# Point defects in crystals that contain germanium: outward shift of the neighbours, maximum shift of a host atom and defect formation energy

The table gives outward shift of the neighbours, maximum shift of a host atom and defect formation energy of 18 point defects in crystals that contain germanium. These are calculated values, obtained with PET-OMAD-S in UPET.

\begin{tabular}{lrrrrr}
\hline
crystal & crystal structure & defect & mean outward shift of neighbours (Å) & max. shift of a host atom (Å) & defect formation energy (eV) \\
\hline
Mg2Zn2SiGeS8 & C2/m & S vacancy (next to 1 Mg, 1 Si and 2 Zn), cell of 27 atoms & 0.67 & 1.8 & 1.28 \\
Si9Ge & Cm & Si vacancy (site 9 of 9), cell of 29 atoms & -0.42 & 0.7 & 2.93 \\
Si2Ge & P-3m1 & Ge vacancy, −1.2\% biaxial strain in the (0001) plane, cell of 53 atoms & -0.44 & 0.5 & 1.95 \\
Si3Ge2O10 & Imm2 & Ge-on-Si antisite (site 1 of 2), cell of 30 atoms & 0.07 & 0.5 & 3.55 \\
SiGe5 & Imm2 & Si vacancy, +1\% biaxial strain in the (001) plane, cell of 29 atoms & -0.38 & 0.5 & 2.22 \\
SrCu2Ge2 & I4/mmm & Ge vacancy, cell of 24 atoms & 0.29 & 0.4 & 2.00 \\
Ga2GeTe4 & – & Te vacancy (next to 6 Ga), sheet, cell of 27 atoms & 0.19 & 0.3 & 0.61 \\
PdPt7Si7Ge & Pm & Pt vacancy (site 1 of 7), cell of 31 atoms & -0.10 & 0.3 & 2.16 \\
PtGe2 & Pnnm & Pt-on-Ge antisite, cell of 24 atoms & 0.10 & 0.3 & 0.41 \\
Pt2SiGe & Pmma & Pt vacancy (next to 2 Ge and 4 Si), cell of 31 atoms & -0.05 & 0.2 & 2.01 \\
LaRhGe3 & Fmm2 & Ge-on-Rh antisite, +1.2\% biaxial strain in the (110) plane, cell of 25 atoms & 0.12 & 0.2 & 2.86 \\
PdPtSiGe & Pm & Ge vacancy (next to 2 Pd, 4 Pt and 2 Si), cell of 31 atoms & -0.02 & 0.1 & 1.25 \\
SiGe2C & P3m1 & Ge-on-Si antisite (next to 4 C), cell of 32 atoms & 0.08 & 0.1 & 0.64 \\
Si5Ge2C & I-4 & Ge-on-Si antisite (next to 1 C), cell of 32 atoms & 0.05 & 0.1 & 0.29 \\
SiGe & Imm2 & Si-on-Ge antisite (next to 3 Ge and 1 Si), −1\% biaxial strain in the (001) plane, cell of 32 atoms & -0.03 & 0.0 & 0.02 \\
Si3Ge7 & R3m & Ge-on-Si antisite (site 2 of 3), cell of 30 atoms & 0.04 & 0.0 & -0.05 \\
Si2Ge3Sn & P3m1 & Si-on-Ge antisite (next to 4 Si), cell of 24 atoms & -0.03 & 0.0 & 0.05 \\
Ta6GeSn & Pm-3 & Ta-on-Sn antisite, cell of 32 atoms & -0.03 & 0.0 & 0.07 \\
\hline
\end{tabular}

Sorting by maximum shift of a host atom roughly sorts by defect formation energy too. A larger maximum shift of a host atom mostly means a higher defect formation energy. The S vacancy in Mg2Zn2SiGeS8 and the Ge-on-Rh antisite in LaRhGe3 go against this. The S vacancy in Mg2Zn2SiGeS8 has the larger maximum shift of a host atom (1.8 Å against 0.2 Å), yet its defect formation energy is lower: 1.28 eV against 2.86 eV.